Below you'll find the bulk modulus, formation energy, density and minimum optical phonon frequency of 9 crystals of space group Cm that contain nitrogen. Everything was calculated in UPET at the PET-OMat-S level.

```
crystal      bulk modulus (GPa)  formation energy (eV/atom)  density (g/cm³)  min. optical phonon at Γ (cm⁻¹)
Al3Ga2As3N2                85.9                     -0.4178             4.41                             81.3
Al2In6PN7                 114.5                     -0.1824             5.76                             47.1
TaCr5N6                   336.0                     -0.6512             8.42                            132.6
Ga5AsP3N                   79.0                     -0.3133             4.57                             68.2
Al4As2PN                   85.2                     -0.5673             3.32                             75.6
Nb3VC2N2                  294.9                     -0.6508             7.29                            170.4
YInN2                     150.0                     -0.7734             6.93                             92.6
Zr3HfTi2N6                239.4                     -1.7693             7.75                            112.2
Ti2InCN2                  197.9                     -0.6326             6.29                            100.4
```

Of all the crystals listed, TaCr5N6 comes out with the highest density, 8.42 g/cm³, while Al4As2PN has the lowest, 3.32 g/cm³. In most cases, a crystal with a higher density also has a higher bulk modulus.

One exception is Ga5AsP3N against Al3Ga2As3N2: Ga5AsP3N has the higher density (4.57 g/cm³ versus 4.41 g/cm³), but its bulk modulus is lower, 79.0 GPa versus 85.9 GPa. Averaged over the 3 crystals that contain arsenic, density comes to 4.10 g/cm³. For all the others it's 7.07 g/cm³.